Table of volume per atom, static permittivity and refractive index for crystals that contain iodine

Below are calculated volume per atom, static permittivity and refractive index for 12 crystals that contain iodine. The values come from PBEsol calculations run in the unnamed code.

| crystal | structure | volume per atom (Å³) | static relative permittivity | long-wavelength refractive index |
|---|---|---|---|---|
| CaI2 | Pnnm | 39.8 | 7.8 | 1.997 |
| Bi2IBrO2 | Pmn2_1 | 23.3 | 28.0 | 2.734 |
| K2Li3TlI3Br3 | Cm | 30.0 | 14.1 | 1.979 |
| RbLuAsI | R3m | 32.9 | 11.7 | 2.519 |
| Cs2PtI4 | P4/mmm | 48.6 | 5.7 | 1.848 |
| Ba2IClF2 | P4mm | 26.2 | 9.1 | 1.834 |
| NaI | rock salt | 32.8 | 7.3 | 1.865 |
| AlGaI6O18 | P3 | 14.0 | 10.0 | 2.124 |
| Ba2IBrF2 | P4mm | 26.5 | 9.6 | 1.896 |
| TlI | rock salt | 40.8 | 17.8 | 2.564 |
| RbIO3 | R3m | 18.0 | 8.6 | 1.980 |
| Ba4I2BrClF4 | I4mm | 26.4 | 9.4 | 1.864 |

Of all entries, the volume per atom is largest for Cs2PtI4, at 48.6 Å³, and smallest for AlGaI6O18, at 14.0 Å³. The volume per atom does not follow the static permittivity in any clear way. Splitting the table into the 3 crystals that contain oxygen and the rest gives mean volumes per atom of 18.4 Å³ and 33.8 Å³.